Calculated density, maximum zone-centre phonon frequency without LO shift, shear modulus and minimum optical phonon frequency of crystals of space group Imma

Using UPET with PET-OMat-S, I calculated the density, maximum zone-centre phonon frequency without LO shift, shear modulus and minimum optical phonon frequency of 12 crystals of space group Imma, and these are the values.

```
crystal  density (g/cm³)  max. phonon at Γ, no LO shift (cm⁻¹)  shear modulus (GPa)  min. optical phonon at Γ (cm⁻¹)
LuFePt            14.056                                270.65                62.58                             83.8
LuCoRh            11.685                                268.13                46.87                             84.8
FePdB2             8.268                                729.93                88.51                             94.9
TiMoN              7.193                                587.20                90.86                            128.4
FeCoB2             7.185                                736.41               140.69                            175.0
PtSnSe4            6.588                                219.69                24.23                             53.6
MgFePd             6.489                                302.57                44.29                             83.5
ScMnCo             6.370                                312.69                48.67                            130.3
GeSeS              4.672                                319.99                23.49                             64.8
ZnSnH6             2.654                               1581.09                18.29                            −78.1
ZnGeH6             2.332                               1592.21                17.80                           −331.4
ZnSiH6             1.713                               1898.93                16.47                             56.6
```

Of all entries, FeCoB2 shows the highest shear modulus, at 140.69 GPa, while the lowest shear modulus belongs to ZnSiH6, at 16.47 GPa. As a tendency, I see a higher shear modulus in the crystals whose minimum optical phonon frequency is higher. Compared with FePdB2, ScMnCo has a higher minimum optical phonon frequency (130.3 cm⁻¹ against 94.9 cm⁻¹) and still a shear modulus that is lower (48.67 GPa against 88.51 GPa). I also see the tendency broken for ZnSiH6 against ZnSnH6. With 56.6 cm⁻¹, ZnSiH6 has a higher minimum optical phonon frequency than ZnSnH6 (−78.1 cm⁻¹), while its shear modulus (16.47 GPa) is lower than that of ZnSnH6 (18.29 GPa). I see a steady rise in the shear modulus along ZnSiH6 16.47 GPa, ZnGeH6 17.80 GPa, ZnSnH6 18.29 GPa, a series in which one element moves down its group.

A reminder on reading the table: I write imaginary phonon frequencies with a minus sign, and a structure with any of them is not stable in this form.